### Table: densities of states near the Fermi level of crystals of space group I4/mmm

This entry records the densities of states near the Fermi level of 6 crystals of space group I4/mmm. The values came from WC+SOC calculations run in FLEUR. The calculations started from structures already relaxed with r2SCAN. Mean atomic mass was not a result of the runs. It was worked out from each formula.

\begin{tabular}{lrr}
\hline
crystal & mean atomic mass (u) & DOS within 0.2 eV of the Fermi level (states/eV per atom) \\
\hline
CuAu2 & 152 & 0.278 \\
CuPt2 & 151 & 1.002 \\
In & 115 & 0.433 \\
CuAg2 & 93 & 0.288 \\
CuRh2 & 90 & 1.428 \\
WSi2 & 80 & 0.084 \\
\hline
\end{tabular}

In this table, knowing the mean atomic mass of a crystal said little about its density of states near the Fermi level. The density of states near the Fermi level ranged from 0.084 states/eV per atom for WSi2 up to 1.428 states/eV per atom for CuRh2.